# Table of effective electron mass and electron affinity for single layers

This table covers 8 single layers. It gives their effective electron mass and electron affinity, calculated with revTPSS. The program was VASP. Before these calculations, the structures were relaxed with PBEsol.

| crystal | electron mass (mₑ) | electron affinity (eV) |
|---|---|---|
| GaSe | 0.2 | 3.59 |
| GaTe | 0.3 | 3.73 |
| Hf2Se3S | 0.3 | 5.07 |
| GaS | 0.6 | 3.78 |
| As4SeS5 | 0.8 | 3.66 |
| As2Se2S | 0.8 | 3.67 |
| As2S3 | 0.9 | 3.67 |
| As2Se3 | 1.0 | 3.70 |

- The electron affinity ranges from 3.59 eV for GaSe to 5.07 eV for Hf2Se3S.
- The electron affinity does not predict the effective electron mass here. No clear tendency is visible.
- GaTe and As2Se3 have nearly the same electron affinity: 3.73 eV and 3.70 eV. Their effective electron mass differs clearly: 0.3 mₑ and 1.0 mₑ.